Calculations with SevenNet-0, carried out in SevenNet, provide the Debye temperature, longitudinal speed of sound and volume per atom of the 15 crystals of space group P-3m1 that contain tin listed in the table below. Whereas the other quantities were calculated, the mean atomic mass is fixed by the chemical formula.

```json
[
  {"crystal": "SnPb2Se3", "elastic Debye temperature (K)": 172, "longitudinal speed of sound (km/s)": 3.03, "mean atomic mass (u)": 128.3, "volume per atom (Å³)": 29.3},
  {"crystal": "CuAuSn2", "elastic Debye temperature (K)": 149, "longitudinal speed of sound (km/s)": 3.12, "mean atomic mass (u)": 124.5, "volume per atom (Å³)": 21.3},
  {"crystal": "Cu5Au3Sn8", "elastic Debye temperature (K)": 157, "longitudinal speed of sound (km/s)": 3.22, "mean atomic mass (u)": 116.1, "volume per atom (Å³)": 20.8},
  {"crystal": "Sn3TeSe2", "elastic Debye temperature (K)": 190, "longitudinal speed of sound (km/s)": 3.29, "mean atomic mass (u)": 106.9, "volume per atom (Å³)": 29.4},
  {"crystal": "SnPb2S3", "elastic Debye temperature (K)": 201, "longitudinal speed of sound (km/s)": 3.46, "mean atomic mass (u)": 104.9, "volume per atom (Å³)": 26.4},
  {"crystal": "NiPdSn2", "elastic Debye temperature (K)": 179, "longitudinal speed of sound (km/s)": 3.88, "mean atomic mass (u)": 100.6, "volume per atom (Å³)": 19.3},
  {"crystal": "BaGa3Sn2", "elastic Debye temperature (K)": 95, "longitudinal speed of sound (km/s)": 2.52, "mean atomic mass (u)": 97.3, "volume per atom (Å³)": 26.9},
  {"crystal": "Ba3Nb2SnO9", "elastic Debye temperature (K)": 441, "longitudinal speed of sound (km/s)": 5.72, "mean atomic mass (u)": 57.4, "volume per atom (Å³)": 14.6},
  {"crystal": "Ti3SnPb2O9", "elastic Debye temperature (K)": 482, "longitudinal speed of sound (km/s)": 6.21, "mean atomic mass (u)": 54.7, "volume per atom (Å³)": 12.5},
  {"crystal": "Ti6AlSn", "elastic Debye temperature (K)": 239, "longitudinal speed of sound (km/s)": 5.07, "mean atomic mass (u)": 54.1, "volume per atom (Å³)": 17.4},
  {"crystal": "Sc9InSn2B3", "elastic Debye temperature (K)": 227, "longitudinal speed of sound (km/s)": 4.76, "mean atomic mass (u)": 52.6, "volume per atom (Å³)": 20.4},
  {"crystal": "Sc9In2SnB3", "elastic Debye temperature (K)": 235, "longitudinal speed of sound (km/s)": 4.69, "mean atomic mass (u)": 52.4, "volume per atom (Å³)": 20.6},
  {"crystal": "Ba3Ti2SnO9", "elastic Debye temperature (K)": 536, "longitudinal speed of sound (km/s)": 6.69, "mean atomic mass (u)": 51.4, "volume per atom (Å³)": 13.6},
  {"crystal": "Nb2SnO6", "elastic Debye temperature (K)": 459, "longitudinal speed of sound (km/s)": 6.03, "mean atomic mass (u)": 44.5, "volume per atom (Å³)": 11.9},
  {"crystal": "SnSiO4", "elastic Debye temperature (K)": 376, "longitudinal speed of sound (km/s)": 7.17, "mean atomic mass (u)": 35.1, "volume per atom (Å³)": 22.5}
]
```

A tendency can be observed for the Debye temperature to be higher in crystals whose longitudinal speed of sound is higher, though not without exceptions. Compared with Ti3SnPb2O9, SnSiO4 has the higher longitudinal speed of sound (7.17 km/s against 6.21 km/s) and nevertheless the lower Debye temperature (376 K against 482 K), contrary to the tendency. Among these crystals, the longitudinal speed of sound is highest for SnSiO4 (7.17 km/s) and lowest for BaGa3Sn2 (2.52 km/s).